**Crystals of two elements, calculated formation energy and mean nearest-neighbour distance**

The formation energy and mean nearest-neighbour distance given here for 7 crystals of two elements were calculated, with optB88-vdW as the method and CP2K as the code. The mean atomic mass is not a result of the calculations. It follows directly from the formula.

| crystal | mean atomic mass (u) | formation energy (eV/atom) | mean nearest-neighbour distance (Å) |
|---|---|---|---|
| BN (Fmm2) | 12 | −1.44 | 1.451 |
| ZrCl4 (C2/c) | 47 | −2.10 | 2.407 |
| Al2Ru (Fddd) | 52 | −0.69 | 2.587 |
| GeS (Pnma) | 52 | −0.49 | 2.485 |
| Ti3Mo2 (R-3m) | 67 | −0.15 | 2.656 |
| SiSn (zinc blende) | 73 | 0.17 | 2.641 |
| WSe2 (Pmn2_1) | 114 | −0.46 | 2.569 |

The mean nearest-neighbour distance ranges from 1.451 Å for BN to 2.656 Å for Ti3Mo2. As a rule, the mean nearest-neighbour distance tends to be larger where the formation energy is higher. Against the tendency, the mean nearest-neighbour distance of BN is smaller than that of ZrCl4 (1.451 Å against 2.407 Å), even though BN has the higher formation energy (−1.44 eV/atom against −2.10 eV/atom).